### Calculated density and degree of spin polarisation near the Fermi level for crystals that contain erbium

The table below lists the density and degree of spin polarisation near the Fermi level of 16 crystals that contain erbium, calculated with PBEsol in VASP 6.6.1.

| crystal | structure | density (g/cm³) | degree of spin polarisation (%) |
|---|---|---|---|
| ErVO3 | cubic perovskite | 8.254 | 78.98 |
| ErAuSn | half-Heusler | 10.864 | 89.91 |
| ErTaC2 | R-3m | 12.436 | 87.13 |
| ErZnPb | half-Heusler | 9.938 | 89.37 |
| ErScC4 | Pmmm | 7.441 | 77.87 |
| ErYAg6 | R-3m | 9.572 | 59.26 |
| ErNiBi | half-Heusler | 11.084 | 82.01 |
| ErGa3 | Cu3Au type | 8.642 | 84.68 |
| KErH2 | P-3m1 | 4.364 | 63.12 |
| ErIn5Rh | P4/mmm | 9.025 | 78.86 |
| ErZrHf2 | Pmm2 | 11.099 | 44.67 |
| ErMnCoSi2 | I-4m2 | 7.670 | 82.97 |
| ErYInCd | F-43m | 7.892 | 64.68 |
| ErSi2 | P6/mmm | 6.953 | 84.33 |
| ErMn2AlAs | I4mm | 7.743 | 86.10 |
| ErYCdHg | F-43m | 9.499 | 66.09 |

At one end of the degree of spin polarisation near the Fermi level range stands ErAuSn with 89.91 %. At the other end stands ErZrHf2 with 44.67 %. No clear trend connects the density with the degree of spin polarisation near the Fermi level for these crystals. Averaged over the 3 crystals that contain yttrium, the degree of spin polarisation near the Fermi level is 63.34 %, compared with 79.23 % for the remaining crystals.